## Calculated band gap, density and volume per atom of crystals that contain oxygen

For 15 crystals that contain oxygen I computed band gap, density and volume per atom at the vdW-DF-C09 level in SIESTA. The table gives the values. The mean atomic mass is not a result of the calculations. It follows directly from the formula.

| crystal | band gap (eV) | density (g/cm³) | volume per atom (Å³) | mean atomic mass (u) |
|---|---|---|---|---|
| SnPbO2 (P4/nmm) | 0.5 | 7.8 | 19.0 | 89.48 |
| YIO (P4/nmm) | 3.3 | 5.6 | 22.9 | 77.27 |
| Ba2Tl2CuO6 (I4/mmm) | 0.0 | 8.1 | 15.7 | 76.63 |
| Tl2MoO6 (P-31m) | 0.9 | 8.5 | 13.0 | 66.74 |
| Sr2TaS2O2 (Imm2) | 0.0 | 5.6 | 19.3 | 64.62 |
| LiSbSeO (R3m) | 1.3 | 5.4 | 17.3 | 55.92 |
| GeSnO2 (I4mm) | 0.5 | 5.8 | 15.9 | 55.83 |
| Ba2ZrTiO6 (Amm2) | 2.7 | 6.1 | 13.9 | 50.97 |
| LiTaO3 (R3c) | 3.7 | 7.4 | 10.6 | 47.18 |
| BaTiO3 (Amm2) | 2.0 | 6.1 | 12.8 | 46.64 |
| SrZrO3 (cubic perovskite) | 3.2 | 5.3 | 14.2 | 45.37 |
| Ca2ZnWO6 (P2_1/c) | 3.1 | 6.1 | 11.6 | 42.54 |
| HfAlGaMoO8 (Cm) | 1.7 | 5.6 | 12.4 | 41.59 |
| Ca2Fe2S2OF2 (I4/mmm) | 0.0 | 4.1 | 14.0 | 34.44 |
| ZrSi3O8 (C2/m) | 2.9 | 4.6 | 9.1 | 25.29 |

The volume per atom and the mean atomic mass tend to rise together: a larger volume per atom usually comes with a higher mean atomic mass. An exception is Ca2Fe2S2OF2: its volume per atom (14.0 Å³) is larger than that of LiTaO3 (10.6 Å³), yet its mean atomic mass (34.44 u) is lower than that of LiTaO3 (47.18 u). Of all the crystals, YIO has the largest volume per atom, at 22.9 Å³, and ZrSi3O8 has the smallest, at 9.1 Å³.